Here you will find 9 crystals that contain tellurium together with their density, maximum zone-centre phonon frequency without LO shift and shear modulus. Every value comes from an rVV10 calculation run in the unnamed plane-wave code.

| crystal | structure | density (g/cm³) | max. phonon at Γ, no LO shift (cm⁻¹) | shear modulus (GPa) |
|---|---|---|---|---|
| TeH3C4 | P2_1/c | 2.78 | 3130.8 | 5.66 |
| Ti2Te2C | I4/mmm | 5.23 | 528.8 | 26.56 |
| W3Te5O | Cm | 8.90 | 467.9 | 22.29 |
| Al4TeSeS2 | P3m1 | 3.10 | 446.5 | 17.70 |
| MoTe2 | P6_3/mmc | 7.31 | 273.1 | 26.42 |
| VTe2 | P6_3/mmc | 6.36 | 271.9 | 18.60 |
| Ga4Te3Se | Pm | 5.09 | 267.4 | 14.99 |
| WMoTe4 | Pmma | 8.22 | 265.2 | 27.61 |
| Sn4TeSeS2 | Pm | 5.32 | 243.0 | 14.87 |

As a rule of thumb for this set, the higher the shear modulus, the higher the density, with some exceptions. One exception is Ti2Te2C. Its shear modulus is higher than that of W3Te5O (26.56 GPa against 22.29 GPa), yet its density is lower (5.23 g/cm³ against 8.90 g/cm³). The mean density is 4.50 g/cm³ for the 3 crystals that contain selenium and 6.47 g/cm³ for all the others. Among the crystals in the table, W3Te5O has the highest density at 8.90 g/cm³, and TeH3C4 has the lowest at 2.78 g/cm³.